This entry collects the maximum atomic spin moments of 8 crystals that contain titanium. The values are results of LDA calculations performed with VASP. All structures used here were first relaxed with PBEsol. Unlike the other columns, the mean atomic mass requires no calculation, being fixed by the formula.

```
crystal,structure,mean atomic mass (u),max. spin moment of an atom (μB)
TiAu2,I4/mmm,147.27,0.00
TiCo4Mo,F-43m,63.26,0.00
TiInCo2N,P4/mmm,58.91,0.88
CaTi2S4,Imma,37.72,0.00
CaTi2S4,spinel,37.72,0.48
TiCrN2,Fd-3m,31.97,1.94
TiCrO3,R3c,29.57,2.10
Ca6Ti2CoNiO12,R32,29.36,2.44
```

A tendency is apparent: the maximum atomic spin moment is mostly smaller in those crystals where the mean atomic mass is higher. Compare TiInCo2N and CaTi2S4 (Imma): the mean atomic mass is higher for TiInCo2N (58.91 u against 37.72 u), whereas the maximum atomic spin moment of TiInCo2N is larger (0.88 μB against 0.00 μB). This does not follow the tendency.